**Crystals of space group P4/mmm: elastic constant C12, elastic constant C11, formation energy and longitudinal speed of sound**

The table lists the elastic constant C12, elastic constant C11, formation energy and longitudinal speed of sound of 20 crystals of space group P4/mmm, calculated with PET-OMAD-S in UPET 0.3.1.

```
crystal     C12 (GPa)  C11 (GPa)  formation energy (eV/atom)  longitudinal speed of sound (km/s)
InTlSeS            45      72.16                       -0.34                                 3.2
InAg6Au            95     145.80                       -0.04                                 3.7
Sc2AlGaN4          58     473.60                       -1.31                                 9.3
LuAl2InAs4         73     117.73                       -0.36                                 4.2
Sc5GaP6            91     172.24                       -1.26                                 6.5
CdPtTeSe          112     137.80                       -0.16                                 3.7
MgZn2Cu            83      97.56                       -0.08                                 4.4
PdPt              157     353.63                       -0.04                                 4.3
Ta2Al5Cu          123     202.26                       -0.22                                 5.5
NbCu              162     214.75                        0.08                                 5.1
Li2MgBi            17      75.21                       -0.37                                 3.7
Ta3Nb             151     198.66                        0.00                                 3.6
PtWMo2            278     377.87                       -0.07                                 5.4
MgCdTeSe           54      97.98                       -0.66                                 4.1
GaInSe2            49      85.47                       -0.39                                 3.7
ZrNbC2            198     441.99                       -0.81                                 7.9
VPd                82     412.43                       -0.22                                 6.2
AgIr3             127     522.57                        0.18                                 4.7
ZrMoCN            234     504.65                       -0.86                                 7.4
ZrHfN2            225     437.15                       -1.96                                 6.5
```

The lowest elastic constant C12 belongs to Li2MgBi (17 GPa), the highest elastic constant C12 to PtWMo2 (278 GPa). In most cases, a crystal with a higher elastic constant C12 also shows a higher elastic constant C11. Compare Ta3Nb with Sc2AlGaN4: the elastic constant C12 is 151 GPa for Ta3Nb and 58 GPa for Sc2AlGaN4, while the elastic constant C11 is 198.66 GPa and 473.60 GPa. So the crystal with the higher elastic constant C12 here has the lower elastic constant C11. The mean elastic constant C12 is 219 GPa among the 3 crystals that contain zirconium, compared with 103 GPa among the others. A similar elastic constant C12, 83 GPa for MgZn2Cu and 82 GPa for VPd, does not bring a similar elastic constant C11. The values are 97.56 GPa and 412.43 GPa.